**Effective electron mass, density and effective hole mass across crystals that contain silicon**

The effective electron mass, density and effective hole mass of 11 crystals that contain silicon were calculated with r2SCAN in GPAW and are gathered in the table that follows.

```json
[
  {"crystal": "Si3SnC2 (P321)", "electron mass (mₑ)": 0.397, "density (g/cm³)": 4.273, "hole mass (mₑ)": 0.32},
  {"crystal": "Si5SnC6 (C2)", "electron mass (mₑ)": 0.294, "density (g/cm³)": 4.098, "hole mass (mₑ)": 0.51},
  {"crystal": "TiSi2C3 (P3m1)", "electron mass (mₑ)": 0.932, "density (g/cm³)": 3.434, "hole mass (mₑ)": 0.56},
  {"crystal": "SiGeO4 (Cmmm)", "electron mass (mₑ)": 0.360, "density (g/cm³)": 5.309, "hole mass (mₑ)": 1.29},
  {"crystal": "Si3GeO8 (Pmmm)", "electron mass (mₑ)": 0.448, "density (g/cm³)": 4.784, "hole mass (mₑ)": 1.29},
  {"crystal": "SiGe2SnO8 (P-1)", "electron mass (mₑ)": 0.283, "density (g/cm³)": 6.070, "hole mass (mₑ)": 1.37},
  {"crystal": "Si3SnO8 (Cmmm)", "electron mass (mₑ)": 0.372, "density (g/cm³)": 5.180, "hole mass (mₑ)": 1.38},
  {"crystal": "HfSi2GeO8 (Immm)", "electron mass (mₑ)": 0.399, "density (g/cm³)": 6.383, "hole mass (mₑ)": 1.54},
  {"crystal": "TiSiO4 (I4_1md)", "electron mass (mₑ)": 2.229, "density (g/cm³)": 4.232, "hole mass (mₑ)": 1.57},
  {"crystal": "HfSiGePbO8 (P-1)", "electron mass (mₑ)": 0.358, "density (g/cm³)": 7.840, "hole mass (mₑ)": 1.69},
  {"crystal": "Hf3SiO8 (Immm)", "electron mass (mₑ)": 0.885, "density (g/cm³)": 8.433, "hole mass (mₑ)": 1.74}
]
```

There is a broad tendency for the density to follow the effective hole mass, so that a larger effective hole mass mostly comes with a higher density. Not every pair follows it, however. For TiSiO4 the effective hole mass is 1.57 mₑ and for SiGeO4 it is 1.29 mₑ, so TiSiO4 has the larger effective hole mass, but its density of 4.232 g/cm³ is lower than the 5.309 g/cm³ found for SiGeO4. TiSi2C3 is also an exception when set beside Si3SnC2, because its effective hole mass of 0.56 mₑ is larger than the 0.32 mₑ of Si3SnC2 while its density of 3.434 g/cm³ is lower than the 4.273 g/cm³ of Si3SnC2.